Shown below are 18 point defects in crystals that contain silicon with their outward shift of the neighbours, maximum shift of a host atom and defect formation energy. All values were calculated with MACE-MPA-0 using MACE 0.3.16.

```
crystal     crystal structure                                                                                         defect  mean outward shift of neighbours (Å)  max. shift of a host atom (Å)  defect formation energy (eV)
Si11Ge3                   R3m                                                    Si vacancy (site 5 of 11), cell of 41 atoms                                  -0.5                          1.996                         2.529
Si2GeSn                  Pmm2  Si vacancy (next to 2 Ge and 2 Si), +1.5% biaxial strain in the (001) plane, cell of 31 atoms                                  -0.3                          0.390                         1.784
Si5Ge7                     Cm                                                     Ge vacancy (site 7 of 7), cell of 23 atoms                                  -0.3                          0.345                         2.120
Si7Ge3                     Cm                                                     Si vacancy (site 2 of 7), cell of 29 atoms                                  -0.3                          0.486                         2.508
Si5Ge3                   Pmm2                                                     Ge vacancy (site 3 of 3), cell of 31 atoms                                  -0.3                          0.301                         2.584
Si2Ge                    C2/m                                                                   Ge vacancy, cell of 35 atoms                                  -0.3                          0.280                         2.545
Si8Ge3Sn                 P3m1                                                     Ge vacancy (site 3 of 3), cell of 35 atoms                                  -0.2                          0.293                         2.694
Ti2IrMoSi4                 Pm                                                            Ir-on-Mo antisite, cell of 32 atoms                                  -0.1                          0.191                        -0.137
BaHfFe2Si2               P4mm                                                                   Fe vacancy, cell of 23 atoms                                   0.0                          0.360                         1.231
Ti2NiRuSi2               R-3m                                                            Ru-on-Si antisite, cell of 24 atoms                                   0.0                          0.181                         0.457
WMo2Si6                  C222                                                             Mo-on-W antisite, cell of 36 atoms                                   0.0                          0.009                        -0.596
TiSiO4                   Pnc2                                                                   Ti vacancy, cell of 23 atoms                                   0.1                          0.160                        13.518
Si2GeSnO8                Cmm2                                            O vacancy (next to 1 Ge and 2 Si), cell of 23 atoms                                   0.1                          0.425                         4.562
Pt2SiGe                  P4mm                                                            Pt-on-Ge antisite, cell of 32 atoms                                   0.1                          0.247                         0.817
CoNiSi4                  R-3m                                                            Si-on-Co antisite, cell of 24 atoms                                   0.1                          0.132                         3.425
NiSi3P4                  Fmm2                  Si-on-Ni antisite, +0.75% biaxial strain in the (110) plane, cell of 32 atoms                                   0.2                          0.181                         3.167
Si3SnO8                  Immm                                                     Si vacancy (4-fold site), cell of 35 atoms                                   0.2                          0.388                        11.366
ThLaPt4Si4               Cmmm                                              Pt-on-Si antisite (site 2 of 2), cell of 30 atoms                                   0.2                          0.233                        -0.142
```

The highest defect formation energy in the table belongs to the Ti vacancy in TiSiO4 (13.518 eV), the lowest to the Mo-on-W antisite in WMo2Si6 (-0.596 eV). In this table, the defect formation energy and the outward shift of the neighbours show no clear relation to each other. Taking the 3 crystals that contain oxygen as a group, their mean defect formation energy is 9.815 eV. The remaining crystals average 1.666 eV.

The defects are neutral, and their energies are for atoms exchanged with the pure elements.